## Reading a table of crystals of space group P-1 that contain oxygen: net spin moment per atom and lattice parameter c

Here 6 crystals of space group P-1 that contain oxygen are set out with their net spin moment per atom and lattice parameter c. None of these figures is measured: each was computed with r2SCAN in VASP 6.6.1.

```json
[
  {"crystal": "BaFe2P2O8", "net moment per atom (μB)": 0.6, "c (Å)": 8.3006},
  {"crystal": "Ba2LaRuO6", "net moment per atom (μB)": 0.3, "c (Å)": 6.0611},
  {"crystal": "V2HgP4O14", "net moment per atom (μB)": 0.2, "c (Å)": 8.0520},
  {"crystal": "CuWO4", "net moment per atom (μB)": 0.2, "c (Å)": 5.8606},
  {"crystal": "HfTiTaRuO8", "net moment per atom (μB)": 0.1, "c (Å)": 5.6459},
  {"crystal": "MnCuO2", "net moment per atom (μB)": 0.0, "c (Å)": 5.8873}
]
```

Looking down the net spin moment per atom column, the values run from 0.0 μB for MnCuO2 up to 0.6 μB for BaFe2P2O8. Crystals with a larger net spin moment per atom tend, on the whole, to have a larger lattice parameter c as well. This does not hold for every pair. Although the net spin moment per atom of Ba2LaRuO6 (0.3 μB) is larger than that of V2HgP4O14 (0.2 μB), the lattice parameter c of Ba2LaRuO6 is smaller: 6.0611 Å against 8.0520 Å.